Here we look at 15 crystals of space group Fm-3m. Their elastic constant C12, mean nearest-neighbour distance and Debye temperature were calculated in the unnamed plane-wave code with PBEsol, and the table below shows the results.

\begin{tabular}{lrrr}
\hline
crystal & C12 (GPa) & mean nearest-neighbour distance (Å) & elastic Debye temperature (K) \\
\hline
CoPt7 & 231.39 & 2.744 & 288.07 \\
AlPt7 & 229.58 & 2.758 & 272.70 \\
Ni7Ru & 192.30 & 2.483 & 498.02 \\
AlPd7 & 174.80 & 2.731 & 325.33 \\
InPd7 & 169.10 & 2.771 & 292.42 \\
Cu7Au & 147.39 & 2.580 & 334.74 \\
Ba2AlOsO6 & 125.98 & 2.120 & 503.18 \\
Ba2GaOsO6 & 125.92 & 2.146 & 461.58 \\
Ba2InOsO6 & 96.02 & 2.166 & 436.70 \\
Zr6AlSnC2 & 95.94 & 2.436 & 371.97 \\
K2TaBiO6 & 54.02 & 2.169 & 529.31 \\
Ca6SnBiN2 & 31.17 & 2.620 & 370.59 \\
Cs2WCl6 & 8.80 & 2.636 & 131.27 \\
Cs2SeBr6 & 8.34 & 2.843 & 124.51 \\
Cs2SnCl6 & 7.76 & 2.721 & 137.18 \\
\hline
\end{tabular}

If you plot the Debye temperature against the mean nearest-neighbour distance, most points follow a falling trend, so a larger mean nearest-neighbour distance usually means a lower Debye temperature. Not every pair follows the trend. Compare InPd7 and Cs2WCl6: the mean nearest-neighbour distance is 2.771 Å for InPd7 and 2.636 Å for Cs2WCl6, while the Debye temperature is 292.42 K and 131.27 K, so here the Debye temperature is higher for the crystal whose mean nearest-neighbour distance is larger. The Debye temperature is highest for K2TaBiO6, at 529.31 K, and lowest for Cs2SeBr6, at 124.51 K. Compare Ca6SnBiN2 and Cs2WCl6: their mean nearest-neighbour distance is almost the same (2.620 Å and 2.636 Å), but their Debye temperature clearly differs, 370.59 K against 131.27 K. The 3 crystals that contain caesium have a mean Debye temperature of 130.99 K, while the others average 390.38 K.